## Elemental crystals: mean nearest-neighbour distance and Fermi velocity

Calculations with WC in GPAW 26.7.0 provided the mean nearest-neighbour distance and Fermi velocity of the 10 elemental crystals in the table.

| crystal | mean nearest-neighbour distance (Å) | mean Fermi velocity (×10⁵ m/s) |
|---|---|---|
| Bi (Pm-3m) | 3.2217 | 17.1 |
| Sb (Pm-3m) | 3.0585 | 16.0 |
| Sb (bcc) | 3.2296 | 14.5 |
| Ag (fcc) | 2.8722 | 14.2 |
| Pb (bcc) | 3.3864 | 13.4 |
| Sn (Pm-3m) | 3.0303 | 13.3 |
| Ag (hcp) | 2.8704 | 13.0 |
| Fe (bcc) | 2.4252 | 4.2 |
| Ti (bcc) | 2.7764 | 3.1 |
| Pd (fcc) | 2.7502 | 2.9 |

With 3.3864 Å, the mean nearest-neighbour distance of Pb is the largest in the set. With 2.4252 Å, that of Fe is the smallest. With some exceptions, the crystals with a larger mean nearest-neighbour distance are also those with a higher Fermi velocity. Although the mean nearest-neighbour distance of Pb (3.3864 Å) is larger than that of Sb (Pm-3m) (3.0585 Å), the Fermi velocity of Pb (13.4 ×10⁵ m/s) is lower than that of Sb (Pm-3m) (16.0 ×10⁵ m/s).